# A table of crystals of space group P3m1 that contain nitrogen with their density and lattice parameter a

Below are 7 crystals of space group P3m1 that contain nitrogen. Their density and lattice parameter a come from HISS+SOC calculations carried out in the unnamed plane-wave code. The mean atomic mass was obtained from the chemical formula rather than from the calculations.

```
crystal     density (g/cm³)  mean atomic mass (u)  a (Å)
Al3Ga2InN6              5.1                  34.9  3.178
NbAlN2                  5.2                  37.0  3.117
NbVN2                   6.2                  43.0  3.053
NbGaN2                  6.5                  47.7  3.160
AlWN2                   9.1                  59.7  2.957
WMoN2                  11.2                  77.0  2.921
TaWN2                  13.4                  98.2  3.037
```

Of all entries, TaWN2 has the highest density (13.4 g/cm³) and Al3Ga2InN6 has the lowest (5.1 g/cm³). The order by density and the order by mean atomic mass agree for every crystal in the table.